Table of density and mean nearest-neighbour distance for crystals of space group I-4m2

Using LAMMPS 22 Jul 2025 with Tersoff, we calculated the density and mean nearest-neighbour distance of 8 crystals of space group I-4m2. Here are the numbers. The mean atomic mass in the table comes straight from the formula, not from the calculations.

| crystal | density (g/cm³) | mean atomic mass (u) | mean nearest-neighbour distance (Å) |
|---|---|---|---|
| Si2C3 | 3.24 | 18.4 | 1.8078 |
| SiC | 3.12 | 20.0 | 1.8209 |
| Si2Ge | 3.42 | 42.9 | 2.3773 |
| SiGe9 | 5.07 | 68.2 | 2.4356 |
| SiGe5 | 4.89 | 65.2 | 2.4265 |
| SiGe2 | 4.42 | 57.8 | 2.4100 |
| Si9Ge | 2.67 | 32.5 | 2.3578 |
| Si5Ge | 2.89 | 35.5 | 2.3616 |

If we rank the crystals by mean atomic mass and then by mean nearest-neighbour distance, we get the same list both times. The mean nearest-neighbour distance is largest for SiGe9 (2.4356 Å) and smallest for Si2C3 (1.8078 Å).